## Worked example: the volume per atom and minimum direct gap of crystals of space group C2 that contain oxygen

For 16 crystals of space group C2 that contain oxygen, the volume per atom and minimum direct gap were computed with PBEsol. The program used was GPAW 26.7.0. The table summarises the results. Calculations of this kind do not tell us whether all of these crystals can actually be made. Some of them exist only on paper.

| crystal | volume per atom (Å³) | minimum direct gap (eV) |
|---|---|---|
| CO2 | 9.164 | 7.608 |
| SnC3O8 | 9.374 | 2.963 |
| Si3CO8 | 11.697 | 5.755 |
| ScInSi2O7 | 11.822 | 3.610 |
| YScSi2O7 | 12.150 | 4.950 |
| LuYSi2O7 | 12.785 | 4.739 |
| LaLuSi2O7 | 13.444 | 4.668 |
| La2TaNbO8 | 13.543 | 3.899 |
| Si2SnO6 | 14.106 | 3.529 |
| Si2GePbO8 | 15.072 | 2.006 |
| Si6GeSnO16 | 15.116 | 3.927 |
| SiGeSn2O8 | 15.684 | 2.659 |
| ZrSi2GeO8 | 16.887 | 4.476 |
| SiO2 | 17.381 | 5.701 |
| ZrSi3O8 | 17.841 | 5.267 |
| GeO2 | 19.657 | 3.615 |

Of the crystals in the table, CO2 has the largest minimum direct gap, 7.608 eV, and Si2GePbO8 has the smallest, 2.006 eV. We find no clear connection between minimum direct gap and volume per atom among these crystals. In the series CO2 7.608 eV, SiO2 5.701 eV, GeO2 3.615 eV, a single element is replaced by the next one down its group, and each replacement lowers the minimum direct gap.